Table of band gap and refractive index for crystals that contain silicon

Below are 9 crystals that contain silicon with their band gap and refractive index. Each value was calculated in VASP 6.6.1 with AM05. The structures used here come from an earlier relaxation with r2SCAN.

```
crystal     structure  band gap (eV)  long-wavelength refractive index
Lu2Si2O7         C2/m            4.8                              1.81
TiSi2GeO8          C2            4.4                              1.64
TiSiO4          F-43m            4.1                              1.61
La2CdSiO6         R-3            3.7                              2.21
Hf2SiSnO8       I-4m2            3.6                              2.06
Si5SnN8            Pm            3.1                              2.13
Si2Ge3SnN8         Pm            2.3                              2.21
SiN              Pnnm            1.6                              2.30
SiCN2          Pmn2_1            1.5                              2.35
```

As a rule of thumb, a larger band gap comes with a lower refractive index in this table. Some crystals do not follow it. One exception is Lu2Si2O7. It has a larger band gap than TiSiO4 (4.8 eV against 4.1 eV), but its refractive index is higher (1.81 against 1.61). The highest refractive index belongs to SiCN2 (2.35). The lowest refractive index belongs to TiSiO4 (1.61). Whether a crystal can be made is not shown by these calculations. Some entries are known only in theory.